The table below gives the band gap and effective electron mass of 8 crystals of three elements, as calculated with mBJ in VASP. Before these calculations, the structures were relaxed with PBEsol. No calculation was needed for the mean atomic mass, since it follows from the formula.

| crystal | band gap (eV) | mean atomic mass (u) | electron mass (mₑ) |
|---|---|---|---|
| Na2CO3 (C2/m) | 7.435 | 18 | 3.443 |
| ZrPtGe (half-Heusler) | 1.366 | 120 | 1.193 |
| TiSi4C5 (R3m) | 1.521 | 22 | 0.840 |
| NaLi3O2 (Pn-3m) | 6.171 | 13 | 0.676 |
| OsSnSe (Pmn2_1) | 0.775 | 129 | 0.664 |
| ZrNiGe (half-Heusler) | 0.674 | 74 | 0.648 |
| Na2CaSe2 (Ibam) | 4.098 | 49 | 0.422 |
| MgSiN2 (P3m1) | 2.434 | 20 | 0.328 |

The largest effective electron mass in the table is found for Na2CO3 (3.443 mₑ), and the smallest for MgSiN2 (0.328 mₑ). When the crystals are compared by effective electron mass and by band gap, no clear connection between the two is found. Similar values of effective electron mass, 0.676 mₑ for NaLi3O2 and 0.664 mₑ for OsSnSe, go here with clearly different band gaps: 6.171 eV and 0.775 eV.